## Calculated density of states near the Fermi level and mean nearest-neighbour distance of crystals of space group Cm

For 6 crystals of space group Cm, we calculated the density of states near the Fermi level and mean nearest-neighbour distance with LDA, using the unnamed code. The results are collected in the table below.

```
crystal,DOS within 0.2 eV of the Fermi level (states/eV per atom),mean nearest-neighbour distance (Å)
Ge2Pb2Te3Se3,0.5,2.7474
Ge2Sn2Te3Se3,0.4,2.7377
Ta2Nb4C3,0.4,2.1649
Ba2Ge2Te3Se3,0.4,2.7404
NbWCN,0.1,2.1610
Si4Ge3C,0.1,2.1347
```

Of all entries, Ge2Pb2Te3Se3 shows the largest mean nearest-neighbour distance and Si4Ge3C the smallest, at 2.7474 Å and 2.1347 Å respectively. The density of states near the Fermi level and the mean nearest-neighbour distance broadly rise together: a higher density of states near the Fermi level usually goes with a larger mean nearest-neighbour distance.